Elemental crystals: mean nearest-neighbour distance and density

For 15 elemental crystals, the table gives the mean nearest-neighbour distance and density calculated with PBE+SOC in SIESTA.

| crystal | mean nearest-neighbour distance (Å) | density (g/cm³) |
|---|---|---|
| C (diamond) | 1.5566 | 3.4 |
| Si (diamond) | 2.3784 | 2.3 |
| Mn (fcc) | 2.4799 | 8.5 |
| Ge (diamond) | 2.5205 | 4.9 |
| Cu (fcc) | 2.5587 | 8.9 |
| Rh (fcc) | 2.7130 | 12.1 |
| Mo (bcc) | 2.7421 | 10.0 |
| Mo (hcp) | 2.7653 | 9.8 |
| Pd (fcc) | 2.7832 | 11.6 |
| Mo (fcc) | 2.8354 | 9.9 |
| Sn (diamond) | 2.8942 | 5.3 |
| Sb (Pm-3m) | 3.1195 | 6.7 |
| Cd (fcc) | 3.1553 | 8.4 |
| Mg (fcc) | 3.1881 | 1.8 |
| Sc (fcc) | 3.2690 | 3.0 |

There is no clear link between density and mean nearest-neighbour distance among these crystals. The largest mean nearest-neighbour distance in the table belongs to Sc (3.2690 Å), the smallest to C (1.5566 Å).